**Calculated mean nearest-neighbour distance and surface energy of films with (11-20) faces**

For 18 films with (11-20) faces, we calculated the mean nearest-neighbour distance and surface energy with MACE-MPA-0, using MACE 0.3.16. The results are collected in the table below.

| crystal | crystal structure | film | mean nearest-neighbour distance (Å) | surface energy (J/m²) |
|---|---|---|---|---|
| Al3Ni(11-20) | R-3m | 7.2 Å | 2.4966 | 1.18 |
| NiPd(11-20) | R-3m | 5.3 Å | 2.4918 | 1.67 |
| CoRh(11-20) | WC type | 9.3 Å | 2.4909 | 2.38 |
| Ga4InAs5(11-20) | R3m | 4.1 Å | 2.4599 | 0.47 |
| BaCaGa4P4(11-20) | P-3m1 | 3.9 Å | 2.4521 | 0.53 |
| AlTlAsP(11-20) | P3m1 | 4.1 Å | 2.4159 | 0.41 |
| AlCo(11-20) | WC type | 6.8 Å | 2.3763 | 1.94 |
| TiNiSi4(11-20) | R-3m | 5.5 Å | 2.3304 | 1.52 |
| GaCuS2(11-20) | P3m1 | 7.6 Å | 2.2533 | 0.27 |
| KLuF4(11-20) | R-3m | 5.8 Å | 2.2013 | 0.33 |
| TaC(11-20) | WC type | 6.1 Å | 2.1375 | 2.26 |
| MgZnO2(11-20) | R-3m | 9.1 Å | 2.0601 | 1.67 |
| TaWN2(11-20) | P3m1 | 9.2 Å | 1.9754 | 0.99 |
| InCuO2(11-20) | R-3m | 8.4 Å | 1.9262 | 0.84 |
| MoSi3C4(11-20) | P3m1 | 6.2 Å | 1.8519 | 2.35 |
| HgAs2O6(11-20) | P-31m | 7.4 Å | 1.8452 | 0.41 |
| Al2O3(11-20) | R3m | 9.1 Å | 1.8098 | 1.38 |
| VFe2N3(11-20) | P3m1 | 4.5 Å | 1.7795 | 1.16 |

Sorting by the mean nearest-neighbour distance does not put the surface energy in any recognisable order here. Although the mean nearest-neighbour distance of MoSi3C4(11-20) (1.8519 Å) is close to that of HgAs2O6(11-20) (1.8452 Å), their surface energy differs clearly, 2.35 J/m² for MoSi3C4(11-20) and 0.41 J/m² for HgAs2O6(11-20). The mean nearest-neighbour distance ranges from 1.7795 Å for VFe2N3(11-20) to 2.4966 Å for Al3Ni(11-20).